## Crystals that contain oxygen: bulk modulus, maximum zone-centre phonon frequency without LO shift and shear modulus

For this table I ran SevenNet with SevenNet-0 on 9 crystals that contain oxygen and took their bulk modulus, maximum zone-centre phonon frequency without LO shift and shear modulus from the output.

| crystal | bulk modulus (GPa) | max. phonon at Γ, no LO shift (cm⁻¹) | shear modulus (GPa) |
|---|---|---|---|
| InAgIr4O8 (F-43m) | 110.64 | 523.1 | 9.8 |
| Hf3NbO8 (Amm2) | 164.20 | 622.3 | 44.9 |
| TiIrRu2O8 (P2/m) | 231.74 | 711.5 | 66.0 |
| Ba4ZrHfNb2O12 (P4/mmm) | 153.30 | 733.5 | 75.8 |
| Ba2ZrRuO6 (Fm-3m) | 157.26 | 736.4 | 69.6 |
| NaLaZr2O6 (Pmm2) | 124.86 | 738.4 | 49.2 |
| ZrHfCd2O6 (P4/mmm) | 149.24 | 818.4 | 49.4 |
| Li4TaAlO6 (Amm2) | 81.79 | 824.2 | 44.1 |
| K2TaNbO6 (P4/mmm) | 175.94 | 828.5 | 106.8 |

Of all the crystals here, K2TaNbO6 has the highest shear modulus, 106.8 GPa, and InAgIr4O8 the lowest shear modulus, 9.8 GPa. Where the shear modulus is higher, the bulk modulus is mostly higher as well. An exception I noticed is Ba4ZrHfNb2O12: its shear modulus of 75.8 GPa is above the 44.9 GPa of Hf3NbO8, but its bulk modulus, 153.30 GPa, is lower than the 164.20 GPa I get for Hf3NbO8. I averaged the shear modulus separately: 75.8 GPa for the 3 crystals that contain niobium, and 48.0 GPa for the rest. Hf3NbO8 and Li4TaAlO6 have nearly the same shear modulus (44.9 GPa and 44.1 GPa), but their bulk moduli differ clearly: 164.20 GPa and 81.79 GPa.